Using VASP and LAK, we determined the Fermi velocity, net spin moment per atom, density of states near the Fermi level and degree of spin polarisation near the Fermi level of 11 crystals that contain copper. The table summarizes these results. Structural relaxation had been performed beforehand with PBEsol.

| crystal | structure | mean Fermi velocity (×10⁵ m/s) | net moment per atom (μB) | DOS within 0.2 eV of the Fermi level (states/eV per atom) | degree of spin polarisation (%) |
|---|---|---|---|---|---|
| VCuSeS | Pmm2 | 3.0 | 0.50 | 0.2 | 100.00 |
| CoNi2Cu | P2/m | 3.8 | 0.82 | 0.7 | 59.29 |
| CoCu | C2/m | 4.1 | 0.89 | 0.6 | 51.70 |
| AlCoNiCu | I-4m2 | 4.9 | 0.50 | 0.6 | 49.16 |
| FeCu | R-3m | 5.0 | 1.41 | 0.6 | 55.79 |
| NiCu2Pt | R3m | 5.1 | 0.24 | 0.5 | 42.02 |
| CoCuAg | P3m1 | 5.3 | 0.61 | 0.5 | 50.03 |
| CoCu2Pt | R3m | 5.5 | 0.54 | 0.5 | 42.55 |
| In2CoCu | P4/mmm | 6.0 | 0.26 | 0.4 | 45.94 |
| CoCu3 | R-3m | 6.4 | 0.48 | 0.4 | 32.38 |
| CoCuAgSn | F-43m | 8.5 | 0.43 | 0.3 | 16.52 |

A higher degree of spin polarisation near the Fermi level was, as a rule, accompanied by a larger net spin moment per atom. Against this tendency, the degree of spin polarisation near the Fermi level of VCuSeS (100.00 %) exceeded that of CoCu (51.70 %), while the net spin moment per atom of VCuSeS, at 0.50 μB, was smaller than that of CoCu, at 0.89 μB. The calculations placed FeCu at the top of the range in net spin moment per atom, with 1.41 μB, and NiCu2Pt at the bottom, with 0.24 μB.

It should be kept in mind that such calculations did not determine whether each of these crystals can be made, as some are purely hypothetical.